This table holds calculated formation energies for 12 crystals of three elements. The calculations were done in GPAW 26.7.0 at the PBE+D3(BJ) level. The mean atomic mass is given by the formula of each crystal and was not computed.

| crystal | structure | formation energy (eV/atom) | mean atomic mass (u) |
|---|---|---|---|
| P6TeSe5 | P3m1 | 0.059 | 59.02 |
| Ta2SnS6 | C2/m | −0.894 | 74.77 |
| Hf2TeSe3 | Cm | −1.199 | 120.25 |
| NbPtS4 | P2/m | −0.653 | 69.37 |
| CsZn2Al2 | I4/mmm | 0.280 | 63.53 |
| Ta3VS8 | P3m1 | −1.129 | 70.86 |
| Sn5Se3S7 | P3m1 | −0.490 | 70.33 |
| TiPb2S6 | P-3m1 | −0.494 | 72.74 |
| MgZn2Te3 | P6_3mc | −0.502 | 89.64 |
| Na2Cd3Se4 | P-43m | −0.680 | 77.68 |
| CdPtCl6 | R-3m | −0.743 | 65.02 |
| LiGaGe | P6_3mc | −0.306 | 49.76 |

Of the crystals in the table, CsZn2Al2 has the highest formation energy (0.280 eV/atom) and Hf2TeSe3 the lowest (−1.199 eV/atom). As a rule, the mean atomic mass is lower where the formation energy is higher, though the rule is not strict. The tendency does not hold for TiPb2S6 and CdPtCl6. With −0.494 eV/atom against −0.743 eV/atom, TiPb2S6 has the higher formation energy, but with 72.74 u against 65.02 u, its mean atomic mass is higher.